Here we compare 20 point defects in crystals that contain gallium. For each, the table gives the defect formation energy and outward shift of the neighbours. These were calculated with PBE, using VASP 6.6.1.

| crystal | crystal structure | defect | defect formation energy (eV) | mean outward shift of neighbours (Å) |
|---|---|---|---|---|
| LaYAlGaO6 | R3 | Ga-on-La antisite, cell of 40 atoms | 5.99 | -0.39 |
| Ga2AsN | P3m1 | As vacancy, cell of 35 atoms | 0.36 | -0.39 |
| Ga4Sb3P | P-43m | Sb vacancy, cell of 31 atoms | 2.44 | -0.30 |
| Ga6SbAs2P3 | P3m1 | Ga vacancy (next to 1 As and 3 P), cell of 35 atoms | 3.22 | -0.14 |
| GaInSbP | Pmm2 | P-on-In antisite, −1.6% biaxial strain in the (001) plane, cell of 32 atoms | 1.53 | -0.14 |
| Ga2In3As5 | Cm | Ga-on-In antisite (site 3 of 3), cell of 30 atoms | -0.18 | -0.14 |
| Ga2In3Sb2P3 | R3m | Ga-on-In antisite (next to 4 Sb), cell of 30 atoms | -0.38 | -0.13 |
| GaAlAs2 | Cm | Al vacancy (site 3 of 3), cell of 23 atoms | 3.60 | -0.08 |
| GaAlP2 | R3m | Ga vacancy, cell of 27 atoms | 4.58 | -0.07 |
| Al7GaP2N6 | Cm | N vacancy (site 5 of 6), cell of 31 atoms | 3.60 | -0.06 |
| AlGa3P4 | Pmm2 | Al-on-Ga antisite (site 2 of 2), cell of 32 atoms | -0.40 | 0.00 |
| GaP | wurtzite | P-on-Ga antisite, −1.5% biaxial strain in the (0001) plane, cell of 36 atoms | 1.77 | 0.04 |
| AlGaCu2O4 | P-3m1 | Cu vacancy, cell of 31 atoms | 1.06 | 0.05 |
| Al5Ga2InN8 | P-42m | Ga-on-Al antisite (site 2 of 2), cell of 32 atoms | 1.88 | 0.05 |
| AlGa3O6 | R3 | Ga-on-Al antisite, cell of 40 atoms | 3.04 | 0.06 |
| Al2GaInO6 | R3 | In-on-Ga antisite, cell of 40 atoms | 1.01 | 0.11 |
| Ga2In2SbAs3 | Pm | As-on-Ga antisite (next to 4 As), cell of 32 atoms | 1.53 | 0.12 |
| AlGa2InO6 | Cm | In-on-Ga antisite (6-fold site), cell of 30 atoms | 0.55 | 0.13 |
| Al2Ga3AsP4 | Imm2 | Al-on-P antisite (next to 3 Al and 1 Ga), cell of 30 atoms | 3.87 | 0.13 |
| AlGa2N3 | P3m1 | Al vacancy, cell of 23 atoms | 8.43 | 0.26 |

The Al vacancy in AlGa2N3 has the highest defect formation energy here, 8.43 eV. The Al-on-Ga antisite in AlGa3P4 has the lowest, -0.40 eV. The defect formation energy and the outward shift of the neighbours show no clear relation in this table.

Each defect is neutral. The reference for its energy is exchange of atoms with the pure elements.